We calculated the mean nearest-neighbour distance and surface energy of 9 films that contain silicon. The method was SevenNet-l3i5. The program was SevenNet 0.13.0. The results are collected in the table below.

```
crystal        crystal structure    film  mean nearest-neighbour distance (Å)  surface energy (J/m²)
Ni2HgSi(110)              P4/mmm  16.1 Å                                2.450                    0.5
SrSi(001)                   Cmcm   6.1 Å                                2.743                    0.6
SiSn2C(11-20)               P3m1   3.9 Å                                2.210                    0.6
Pt2SiGe(100)              Pmn2_1   9.1 Å                                2.448                    1.1
ThOsSi3(100)                I4mm   8.4 Å                                2.526                    1.2
TiSiC2(11-20)                R3m   9.5 Å                                1.901                    1.6
NiSi(100)                   Pnma   5.2 Å                                2.302                    2.0
HfTiSi4(010)                Amm2   5.4 Å                                2.541                    2.0
ZrTiSi2(010)              Pmn2_1  20.1 Å                                2.542                    2.2
```

The surface energy and the mean nearest-neighbour distance do not follow each other in any clear way. Knowing one does not tell you the other in this table.